**Calculation of formation energy and density of states near the Fermi level for crystals that contain tellurium**

This table contains 7 crystals that contain tellurium. Their formation energy and density of states near the Fermi level were computed in SIESTA 5.4.2 with PBE.

```
crystal     structure  formation energy (eV/atom)  DOS within 0.2 eV of the Fermi level (states/eV per atom)
MgSnTeC           R3m                        0.32                                                        0.2
PtTeSe           P3m1                       -0.27                                                        0.3
Al2TeSe          Fmmm                       -0.32                                                        0.1
La2CoNiTe6        R-3                       -0.66                                                        0.7
Ti4TeSe3        P-6m2                       -0.97                                                        0.7
Y2AsTe2S        P-3m1                       -0.98                                                        0.8
Ti4TeS3         P-6m2                       -1.28                                                        0.7
```

A tendency is seen for the formation energy to fall as the density of states near the Fermi level rises: a higher density of states near the Fermi level mostly goes with a lower formation energy. This tendency is not followed by MgSnTeC and Al2TeSe. Although MgSnTeC has the higher density of states near the Fermi level (0.2 states/eV per atom, compared with 0.1 states/eV per atom for Al2TeSe), its formation energy of 0.32 eV/atom is higher than the -0.32 eV/atom of Al2TeSe.